## Mean nearest-neighbour distance, electron affinity and minimum direct gap of films with (100) faces

I calculated the mean nearest-neighbour distance, electron affinity and minimum direct gap of 10 films with (100) faces with r2SCAN, using VASP, and collected the results in the following table.

```
crystal          crystal structure    film  mean nearest-neighbour distance (Å)  electron affinity (eV)  minimum direct gap (eV)
KMgBi(100)                  P4/nmm   4.9 Å                                3.052                    2.01                      1.1
Al2InSb3(100)                 Imm2   8.9 Å                                2.691                    3.94                      1.2
AlInTl2Se4(100)              I-42m  12.0 Å                                2.664                    4.86                      1.2
Pb2SeS(100)                 Pmn2_1   6.4 Å                                2.699                    3.81                      1.3
Cd2TeSe(100)                P4/nmm   8.3 Å                                2.644                    3.75                      1.3
AlInP2(100)                  P-4m2  10.0 Å                                2.418                    4.30                      1.7
RbKS3(100)                  Cmc2_1  14.7 Å                                2.525                    3.11                      1.7
HfSnO4(100)                   Cmmm  10.2 Å                                2.016                    5.87                      1.8
NbVBi2O8(100)                I-4m2  11.1 Å                                1.870                    4.63                      2.9
NaBF4(100)                    Cmcm   3.4 Å                                1.545                    0.99                      8.7
```

HfSnO4(100) had the largest electron affinity of all the crystals, 5.87 eV, whereas the electron affinity of NaBF4(100) was the smallest, 0.99 eV. Within this set of crystals, mean nearest-neighbour distance and electron affinity showed no clear connection.